Results for crystals that contain hafnium: formation energy, density of states near the Fermi level and volume per atom

The following table gives the formation energy, density of states near the Fermi level and volume per atom of 8 crystals that contain hafnium, as calculated in Quantum ESPRESSO 7.5 with PBEsol.

```
crystal,formation energy (eV/atom),DOS within 0.2 eV of the Fermi level (states/eV per atom),volume per atom (Å³)
Hf2Ga3Au3 (Amm2),-0.419,0.51,17.166
HfTaSi (Ima2),-0.690,0.54,16.861
HfTiSi4 (F222),-0.614,0.34,14.855
HfWC (P3m1),-0.463,0.35,13.787
HfCuPbO4 (I4mm),-1.919,0.12,13.065
Zr3Hf2N5 (R-3m),-1.971,0.34,11.626
ZrHfN2 (R-3m),-1.972,0.31,11.589
HfNbC2 (I4_1/amd),-0.847,0.27,11.581
```

The density of states near the Fermi level and the volume per atom mostly move in the same direction. A crystal with a higher density of states near the Fermi level usually also has a larger volume per atom. Compare ZrHfN2 and HfCuPbO4: the density of states near the Fermi level is higher for ZrHfN2 (0.31 states/eV per atom as opposed to 0.12 states/eV per atom), yet the volume per atom of ZrHfN2 is smaller, at 11.589 Å³ against 13.065 Å³.